# Calculated values of band gap and ionisation energy for films that contain aluminium

This table collects calculated values of band gap and ionisation energy for 8 films that contain aluminium. The calculations used PBE as implemented in SIESTA. The structures used here come from an earlier relaxation with PBEsol.

| crystal | crystal structure | film | band gap (eV) | ionisation energy (eV) |
|---|---|---|---|---|
| AlGa2N3(110) | – | 10 Å, Al at the surface | 1.85 | 5.47 |
| ScAlInN3(11-20) | P3m1 | 7.8 Å | 0.37 | 3.84 |
| Al2O3(001) | C2/m | 16.4 Å | 2.90 | 6.62 |
| AlGaAsP(11-20) | – | 8 Å, P at the surface | 1.19 | 5.30 |
| ScAlN2(11-20) | P3m1 | 8.3 Å | 2.27 | 4.09 |
| InAlN2(11-20) | P3m1 | 5.0 Å | 0.78 | 4.99 |
| AlGaAsN(11-20) | P3m1 | 3.6 Å | 2.28 | 5.33 |
| AlGa4SbAs4(010) | Cm | 6.1 Å | 0.17 | 4.86 |

On the whole, the crystals with the higher ionisation energy are also those with the larger band gap. The tendency does not hold for AlGaAsP(11-20) and ScAlN2(11-20). Although the ionisation energy is higher for AlGaAsP(11-20), at 5.30 eV compared with 4.09 eV, its band gap of 1.19 eV is smaller than the 2.27 eV of ScAlN2(11-20).